The table lists Debye temperature, volume per atom and Poisson's ratio for 12 crystals that contain platinum, calculated with r2SCAN in the unnamed code.

| crystal | structure | elastic Debye temperature (K) | volume per atom (Å³) | Poisson's ratio |
|---|---|---|---|---|
| PtRhIr2 | I4/mmm | 401 | 14.33 | 0.2777 |
| CoPt3 | Cu3Au type | 315 | 14.49 | 0.3229 |
| CoPt7 | Fm-3m | 271 | 14.95 | 0.3612 |
| PtRuW2 | Pmm2 | 396 | 14.95 | 0.2883 |
| AgPtW3Mo3 | Pmmm | 362 | 15.63 | 0.3207 |
| TaAgPt3 | Cm | 287 | 15.88 | 0.3342 |
| PdPtGe | I-4m2 | 246 | 16.50 | 0.3857 |
| TiPtGe | half-Heusler | 334 | 17.53 | 0.3224 |
| LaPt2 | cubic Laves | 258 | 19.95 | 0.3188 |
| MnPtSb | half-Heusler | 229 | 19.99 | 0.3636 |
| Y3ScPt4Bi4 | P-43m | 237 | 24.53 | 0.2974 |
| LaPtBi | half-Heusler | 197 | 27.83 | 0.3190 |

The largest volume per atom belongs to LaPtBi (27.83 Å³), the smallest to PtRhIr2 (14.33 Å³). Crystals with a larger volume per atom mostly have a lower Debye temperature. An exception: TiPtGe has a larger volume per atom than CoPt7 (17.53 Å³ against 14.95 Å³), while its Debye temperature is higher (334 K against 271 K).